We calculated the mean nearest-neighbour distance, density of states near the Fermi level, surface energy and work function of 6 films with (0001) faces that contain aluminium with PBEsol, using VASP, and collect the results in the table below.

| crystal | crystal structure | film | mean nearest-neighbour distance (Å) | DOS within 0.2 eV of the Fermi level (states/eV per atom) | surface energy (J/m²) | work function (eV) |
|---|---|---|---|---|---|---|
| Al3Ni2(0001) | P-3m1 | 4.9 Å | 2.42 | 0.3 | 1.81 | 4.42 |
| AlMoSi(0001) | P3_212 | 6.6 Å | 2.57 | 0.8 | 2.32 | 4.21 |
| AlRh3(0001) | P6_3/mmc | 8.6 Å | 2.61 | 1.2 | 2.16 | 4.87 |
| YAl3(0001) | P6_3/mmc | 4.6 Å | 2.75 | 0.4 | 1.27 | 3.67 |
| Al(0001) | P6_3/mmc | 7.1 Å | 2.82 | 0.4 | 0.93 | 3.90 |
| LuAl3(0001) | P6_3/mmc | 9.2 Å | 2.83 | 0.6 | 1.38 | 4.07 |

For the majority of entries, a crystal whose surface energy is higher than that of another also has a larger work function. Comparing AlMoSi(0001) and Al3Ni2(0001) shows a deviation from this behaviour, since AlMoSi(0001) combines a higher surface energy (2.32 J/m² against 1.81 J/m²) with a work function that is smaller (4.21 eV against 4.42 eV). Of all entries, the work function is largest for AlRh3(0001), at 4.87 eV, and smallest for YAl3(0001), at 3.67 eV.